I calculated the degree of spin polarisation near the Fermi level and net spin moment per atom of 16 crystals of two elements with PBEsol, running SIESTA 5.4.2, and set out the values in the table below.

| crystal | structure | degree of spin polarisation (%) | net moment per atom (μB) |
|---|---|---|---|
| Fe3Pd | Fm-3m | 70 | 2.167 |
| Fe3Co2 | Fmmm | 40 | 2.151 |
| Co6Cu | R-3m | 67 | 1.355 |
| Co3Cu | P4/mmm | 71 | 1.183 |
| CoPt | WC type | 63 | 1.097 |
| MnNi5 | Cmmm | 24 | 1.004 |
| CoAg | R-3m | 75 | 0.867 |
| MnAu4 | I4/m | 7 | 0.820 |
| MnPt5 | Cmmm | 22 | 0.758 |
| Fe3Se4 | C2/m | 38 | 0.582 |
| CrAu7 | Fm-3m | 21 | 0.552 |
| NiPt | Pmmn | 61 | 0.548 |
| CoRu | R-3m | 8 | 0.458 |
| Co3Ge2 | P-6m2 | 35 | 0.385 |
| CrNi3 | P-6m2 | 15 | 0.193 |
| RuGe2 | I4/mmm | 14 | 0.057 |

Of the crystals in the table, CoAg has the highest degree of spin polarisation near the Fermi level, 75 %, and MnAu4 the lowest, 7 %. There is a tendency, though not a strict one, for the degree of spin polarisation near the Fermi level to increase with the net spin moment per atom.

A counterexample: MnAu4 (net spin moment per atom 0.820 μB, degree of spin polarisation near the Fermi level 7 %) and Co3Ge2 (net spin moment per atom 0.385 μB, degree of spin polarisation near the Fermi level 35 %). The net spin moment per atom of MnAu4 is larger, yet its degree of spin polarisation near the Fermi level is lower. The 3 crystals that contain manganese have a mean degree of spin polarisation near the Fermi level of 18 %, the others one of 44 %.